Calculations with r2SCAN in the unnamed code were carried out for 19 crystals of space group P-6m2 that contain carbon. The table lists the resulting maximum zone-centre phonon frequency without LO shift, minimum optical phonon frequency and c-axis phonon-limited resistivity at 300 K.

| crystal | max. phonon at Γ, no LO shift (cm⁻¹) | min. optical phonon at Γ (cm⁻¹) | c-axis phonon-limited resistivity at 300 K (μΩ cm) |
|---|---|---|---|
| VWC2 | 734.4 | 190.0 | 160.81 |
| TiWC2 | 727.7 | 255.8 | 120.94 |
| Nb2SiC | 618.3 | 155.4 | 119.86 |
| TaNb2CN2 | 656.5 | 130.2 | 117.72 |
| Mo2AlC | 645.7 | 181.6 | 99.44 |
| Ta2NbCN2 | 674.1 | 118.8 | 97.84 |
| Nb2VCN2 | 675.8 | 158.8 | 94.19 |
| TaMoC2 | 721.9 | 152.2 | 89.35 |
| NbW2C3 | 714.0 | 132.9 | 82.08 |
| NbAlWC | 651.1 | 67.9 | 54.13 |
| TiNbAlC | 643.7 | 91.1 | 38.25 |
| ZrVC2 | 755.2 | 269.9 | 18.31 |
| NbMo2CN2 | 672.5 | 170.6 | 17.23 |
| Mo2SiC | 595.1 | 190.1 | 15.93 |
| NbVC2 | 754.8 | 280.2 | 15.13 |
| Mo2GeC | 569.0 | 182.2 | 15.12 |
| W2MoC3 | 723.6 | 150.9 | 13.44 |
| W2SiC | 612.2 | 145.4 | 12.15 |
| V2CN | 699.2 | 301.8 | 7.80 |

The c-axis phonon-limited resistivity at 300 K and the minimum optical phonon frequency appeared unrelated for this set. The c-axis phonon-limited resistivity at 300 K ranged from 7.80 μΩ cm for V2CN to 160.81 μΩ cm for VWC2. Similar c-axis phonon-limited resistivity at 300 K did not mean similar minimum optical phonon frequency here: TiWC2 and Nb2SiC had 120.94 μΩ cm and 119.86 μΩ cm, but 255.8 cm⁻¹ and 155.4 cm⁻¹.